This section reports the density, volume per atom and band gap of 7 crystals of space group Pmn2_1. The values were calculated with VASP 6.6.1, using PBE. The column of mean atomic mass is given for reference and follows from the formula alone.

```
crystal   density (g/cm³)  volume per atom (Å³)  band gap (eV)  mean atomic mass (u)
Zn3BeTe4              5.4                 27.63            1.6                 89.44
Be3CdSe4              4.7                 20.00            2.5                 56.92
Si4BN3                2.6                 13.39            0.8                 20.65
Mg3CdSe4              3.8                 27.53            2.0                 62.65
Ti2SeS                5.2                 16.45            0.0                 51.69
Be4TeSe3              4.4                 18.70            2.9                 50.07
Be3CdTe4              5.3                 25.56            1.8                 81.23
```

Of the crystals listed, Zn3BeTe4 has the highest density, 5.4 g/cm³, and Si4BN3 has the lowest density, 2.6 g/cm³. When the crystals are compared in pairs, the one with the higher mean atomic mass usually also has the higher density. A counterexample is Mg3CdSe4, whose mean atomic mass (62.65 u) is higher than that of Ti2SeS (51.69 u) but whose density (3.8 g/cm³) is lower than the value for Ti2SeS (5.2 g/cm³). Mg3CdSe4 is less dense than Ti2SeS despite its heavier atoms. This follows from the larger volume per atom of Mg3CdSe4, 27.53 Å³ against 16.45 Å³. The 4 crystals that contain beryllium have a mean density of 5.0 g/cm³, against 3.9 g/cm³ for the rest.